The table below lists the density of states near the Fermi level and surface energy of 6 films with (110) faces, all calculated with PBEsol in VASP 6.6.1.

| crystal | crystal structure | film | DOS within 0.2 eV of the Fermi level (states/eV per atom) | surface energy (J/m²) |
|---|---|---|---|---|
| TiAlRu2(110) | Heusler | 4.3 Å | 1.13 | 2.6 |
| Ta4SeS(110) | P4mm | 4.7 Å | 0.85 | 1.7 |
| MnNi2Ge(110) | Heusler | 4.0 Å | 0.68 | 1.6 |
| NiPdSi2(110) | P4mm | 9.1 Å | 0.26 | 1.0 |
| BaMnAu2(110) | P4/mmm | 9.7 Å | 0.67 | 0.5 |
| InPb4Te5(110) | I4/mmm | 12.8 Å | 0.16 | 0.2 |

Of all the crystals in the table, TiAlRu2(110) has the highest density of states near the Fermi level, at 1.13 states/eV per atom, and InPb4Te5(110) has the lowest, at 0.16 states/eV per atom. As a rule of thumb, the density of states near the Fermi level follows the surface energy here. A crystal whose surface energy is higher mostly has a density of states near the Fermi level that is higher. Compare NiPdSi2(110) and BaMnAu2(110): the surface energy is higher for NiPdSi2(110) (1.0 J/m², against 0.5 J/m²), while the density of states near the Fermi level is lower (0.26 states/eV per atom, against 0.67 states/eV per atom).